Table of mean nearest-neighbour distance and density of states near the Fermi level for films that contain nickel

For 12 films that contain nickel, the mean nearest-neighbour distance and density of states near the Fermi level were calculated with PBEsol in VASP. The results follow.

```
crystal         crystal structure                     film  mean nearest-neighbour distance (Å)  DOS within 0.2 eV of the Fermi level (states/eV per atom)
Ni3B2C(001)                     –    9 Å, C at the surface                                 1.88                                                       0.51
NiSi(100)                    Pmmn                    8.8 Å                                 2.30                                                       0.40
HfCoNiSi2(100)             P4/nmm                    7.4 Å                                 2.31                                                       0.80
YNi2Si2(100)               I4/mmm                    7.9 Å                                 2.37                                                       0.65
Fe2Ni5(100)                  C2/m                    5.0 Å                                 2.38                                                       1.22
NiCu2(100)                   Immm                    5.0 Å                                 2.41                                                       1.15
SrNi2Ge2(100)              I4/mmm                    8.3 Å                                 2.46                                                       0.56
NiCu6(001)                   C2/m                    7.5 Å                                 2.46                                                       0.43
NiCu5(010)                      –  11 Å, Cu at the surface                                 2.47                                                       0.41
CoNiRu2(110)                 Pmmm                    8.4 Å                                 2.48                                                       1.38
MnNiTe2(11-20)               R-3m                    7.6 Å                                 2.57                                                       0.70
In4NiAg(100)                 I422                   13.3 Å                                 2.68                                                       0.47
```

Within this set, the mean nearest-neighbour distance does not follow the density of states near the Fermi level in any recognizable way. The highest density of states near the Fermi level in the table belongs to CoNiRu2(110) (1.38 states/eV per atom), the lowest to NiSi(100) (0.40 states/eV per atom).